### Change in volume per atom and distance to the site's neighbours of antimony-doped crystals, as calculated

Each row is one of 14 antimony-doped crystals, and the columns give the change in volume per atom and distance to the site's neighbours. The numbers are calculated, using LDA as implemented in the unnamed code.

```
crystal,crystal structure,defect,change in volume (%),mean distance to neighbours (Å)
Cu2SeO,C2,"Sb-doped, cell of 32 atoms",1.26,2.543
AlNi,CsCl type,"Sb-doped, cell of 32 atoms",2.08,2.518
TaAu3Te2S2,Cmm2,"Sb-doped, −0.8% biaxial strain in the (010) plane, cell of 32 atoms",0.16,2.673
SiGe9,R3m,"Sb-doped, cell of 40 atoms",2.07,2.601
TaNbC2,P-6m2,"Sb-doped, cell of 36 atoms",1.28,2.424
PtSn2,fluorite,"Sb-doped, cell of 24 atoms",0.33,2.795
Mg3Cd5Te6Se2,R3m,"Sb-doped, cell of 48 atoms",-0.18,2.712
Be2Cd2HgTe5,R3m,"Sb-doped, cell of 30 atoms",-0.63,2.670
Zr2SN2,P6_3/mmc,"Sb-doped, cell of 40 atoms",2.11,3.026
Ba2CuHgO4,P4/mmm,"Sb-doped, cell of 32 atoms",-1.03,1.931
Si4GeSn3,P-43m,"Sb-doped, cell of 32 atoms",1.84,2.626
Mg4P2Se,P4/mmm,"Sb-doped, cell of 28 atoms",2.34,2.745
SiGe2Sn,P3m1,"Sb-doped, +2% biaxial strain in the (0001) plane, cell of 36 atoms",0.00,2.620
Si6SnC,P-42m,"Sb-doped, cell of 32 atoms",2.24,2.366
```

In this table there is no clear connection between the distance to the site's neighbours and the change in volume per atom. The distance to the site's neighbours is largest for Sb-doped Zr2SN2 (3.026 Å) and smallest for Sb-doped Ba2CuHgO4 (1.931 Å).